For 19 crystals of space group R3m, Debye temperature, formation energy, elastic constant C11 and volume per atom were calculated with PET-OMat-S using UPET. The results are given below.

```
crystal,elastic Debye temperature (K),formation energy (eV/atom),C11 (GPa),volume per atom (Å³)
GeSn4Te4S,149.9,-0.260,55.5,30.7
Cd6HgTe7,149.9,-0.418,54.9,36.5
MgCd4Te4Se,162.6,-0.569,57.2,34.6
Mg2Hg2TeSe3,166.4,-0.632,61.5,30.6
GaIn7Sb7As,182.1,-0.118,65.8,34.9
Cd8TeSe4S3,185.1,-0.596,70.0,29.2
MgZn4Te5,197.2,-0.548,66.2,30.5
GaInSbN,223.7,0.111,89.2,22.4
Zn3Cd2Te2S3,224.2,-0.544,69.6,26.2
AlIn4Sb2P3,242.6,-0.144,80.2,29.0
NbCu3Se3S,247.8,-0.540,66.1,22.5
MnCo2Pd2,334.6,0.050,239.4,13.4
Ni2SeS,375.3,-0.311,180.2,14.9
Al2Ni2Cu3,388.0,-0.125,200.6,12.4
CoNi2Cu2,434.1,0.034,313.8,11.1
Co7W3Mo3,436.4,-0.030,418.8,12.7
Al2B3As5,459.3,0.004,163.8,17.6
Nb4MoCN4,478.4,-0.695,307.4,11.0
Si7Ge4C3,482.4,0.316,143.6,16.4
```

- Elastic constant C11 ranges from 54.9 GPa for Cd6HgTe7 to 418.8 GPa for Co7W3Mo3.
- Crystals with a larger volume per atom mostly have a lower elastic constant C11.
- The tendency does not hold for Cd8TeSe4S3 compared with NbCu3Se3S. Although the volume per atom of Cd8TeSe4S3 is larger (29.2 Å³ against 22.5 Å³), its elastic constant C11, 70.0 GPa, is higher than the 66.1 GPa of NbCu3Se3S.
- GaIn7Sb7As and GeSn4Te4S also run counter to the tendency. Of the two, GaIn7Sb7As has the larger volume per atom (34.9 Å³ versus 30.7 Å³), while its elastic constant C11 is higher (65.8 GPa versus 55.5 GPa).